For 8 crystals of the CsCl type, VASP 6.6.1 calculations at the PBEsol level give the net spin moment per atom and Fermi velocity shown below. Before these calculations, each structure was relaxed with PBE.

| crystal | net moment per atom (μB) | mean Fermi velocity (×10⁵ m/s) |
|---|---|---|
| BeCo | 0.2 | 3.44 |
| RuMo | 0.3 | 3.26 |
| CoSi | 0.3 | 2.52 |
| AlFe | 0.4 | 3.04 |
| TiCo | 0.4 | 3.21 |
| FeRu | 1.5 | 3.66 |
| FeRh | 2.1 | 2.96 |
| FeCo | 2.3 | 3.38 |

Of all entries, FeCo has the largest net spin moment per atom (2.3 μB) and BeCo the smallest (0.2 μB). Here Fermi velocity says little about net spin moment per atom. The 4 crystals that contain iron have a mean net spin moment per atom of 1.6 μB. The others average 0.3 μB.